The table below lists minimum direct gaps for 7 crystals of three elements. These are calculated values, obtained with G0W0@LDA using ABINIT 10.8.3. For the structures themselves, a relaxation with rev-vdW-DF2 was done first, and these calculations start from it. The mean atomic mass is listed for reference. It is fixed by the formula rather than computed.

| crystal | mean atomic mass (u) | minimum direct gap (eV) |
|---|---|---|
| PbIBr (P3m1) | 138 | 3.438 |
| WMoTe4 (P-6m2) | 132 | 1.321 |
| BaIBr (P3m1) | 115 | 5.691 |
| SnIBr (P3m1) | 109 | 2.802 |
| SnPbBr4 (P2/m) | 108 | 3.249 |
| SrIBr (P3m1) | 98 | 5.852 |
| SnPbO2 (P4mm) | 89 | 2.735 |

The minimum direct gap is largest for SrIBr, with 5.852 eV, and smallest for WMoTe4, with 1.321 eV. I could not see any consistent connection between the minimum direct gaps and the mean atomic masses in this set.